This table gives calculated mean nearest-neighbour distance, bulk modulus, formation energy and Young's modulus for 10 crystals that contain aluminium. The method is PET-MAD-S 1.6, and the calculations were done in UPET 0.3.1.

| crystal | structure | mean nearest-neighbour distance (Å) | bulk modulus (GPa) | formation energy (eV/atom) | Young's modulus (GPa) |
|---|---|---|---|---|---|
| YAl3In2N6 | P3m1 | 2.17 | 211 | -0.8752 | 313 |
| Y2ScAl3N6 | C2/m | 2.13 | 191 | -1.5924 | 287 |
| AlGa4SbP4 | Cm | 2.39 | 71 | -0.4692 | 110 |
| AlGa2As2P | Pm | 2.41 | 69 | -0.5262 | 106 |
| AlIn2As2P | Imm2 | 2.52 | 63 | -0.4534 | 82 |
| Al3Ga3Sb5P | P3m1 | 2.58 | 55 | -0.2754 | 80 |
| AlIn3SbP3 | Aem2 | 2.48 | 61 | -0.3680 | 77 |
| Mg3Al4 | C2/m | 2.89 | 55 | 0.0428 | 70 |
| AlIn2SbAs2 | Imm2 | 2.60 | 54 | -0.3487 | 67 |
| TiAl4Cu | Cmme | 2.56 | 95 | -0.0556 | 65 |

There is a broad trend in the table. A larger mean nearest-neighbour distance tends to go with a higher formation energy, though not in every case. AlIn2SbAs2 and TiAl4Cu go against this. Although AlIn2SbAs2 has the larger mean nearest-neighbour distance of the two (2.60 Å and 2.56 Å), its formation energy of -0.3487 eV/atom is lower than the -0.0556 eV/atom of TiAl4Cu. At one end of the formation energy column stands Mg3Al4 with 0.0428 eV/atom. At the other end stands Y2ScAl3N6 with -1.5924 eV/atom.